### Computed formation energy and Fermi velocity for crystals that contain phosphorus

Each of the 10 crystals that contain phosphorus below appears with its formation energy and Fermi velocity. The values come from calculations with PBE in GPAW.

| crystal | structure | formation energy (eV/atom) | mean Fermi velocity (×10⁵ m/s) |
|---|---|---|---|
| BSbP2 | R3m | 0.21 | 5.4 |
| Fe2BiP | P-6m2 | 0.08 | 2.0 |
| SnP | P6_3/mmc | 0.02 | 6.3 |
| ZnGeSbP | Pmm2 | -0.05 | 3.6 |
| MgCuPI | P4/mmm | -0.07 | 4.2 |
| Fe2SbP | P-6m2 | -0.07 | 2.9 |
| Al2AsP | R-3m | -0.28 | 7.1 |
| Mo2AsP | P-6m2 | -0.46 | 5.4 |
| VMoP2 | Imm2 | -0.76 | 3.6 |
| CaZrP2 | R-3m | -1.31 | 5.6 |

Knowing the Fermi velocity of a crystal here tells little about its formation energy.